## Table of mean nearest-neighbour distance and density for crystals that contain potassium

Here I collect 9 crystals that contain potassium and give their mean nearest-neighbour distance and density, each calculated with PW91 using GPAW.

```
crystal          structure  mean nearest-neighbour distance (Å)  density (g/cm³)
CsK3                 Fm-3m                                 4.73             1.28
CsKCl2              P4/mmm                                 3.38             2.60
K5AgSe3              P-62m                                 3.00             2.68
K5AgTe3              P-62m                                 3.16             2.86
K4SnTe4              P-43m                                 3.10             3.38
KNbO3     cubic perovskite                                 2.17             4.62
KZn2Ga2             P4/nmm                                 2.81             4.66
K2TaNbO6             Fm-3m                                 2.17             5.73
KTaO3     cubic perovskite                                 2.18             6.83
```

As a tendency, the density falls as the mean nearest-neighbour distance rises in this table. KTaO3 and KNbO3 go against this: with 2.18 Å against 2.17 Å, KTaO3 has the larger mean nearest-neighbour distance, while its density (6.83 g/cm³) is higher than that of KNbO3 (4.62 g/cm³).